# Results for sheets that contain bromine: electron affinity, ionisation energy and band gap

Calculations with PBE in GPAW 26.7.0 yield the electron affinity, ionisation energy and band gap for 6 sheets that contain bromine. These values make up the table. The calculations start from structures relaxed with another method, PBEsol.

| crystal | electron affinity (eV) | ionisation energy (eV) | band gap (eV) |
|---|---|---|---|
| MgCdBr4 | 3.48 | 7.2 | 3.7 |
| MgZnBr4 | 3.27 | 7.2 | 3.9 |
| MgHgBr4 | 4.57 | 6.9 | 2.3 |
| MnCdBr2Cl2 | 4.24 | 6.1 | 1.9 |
| MnCdBr4 | 4.27 | 5.9 | 1.6 |
| Pb2BrN | 4.70 | 5.7 | 1.0 |

Crystals with a higher ionisation energy tend to have a larger band gap as well.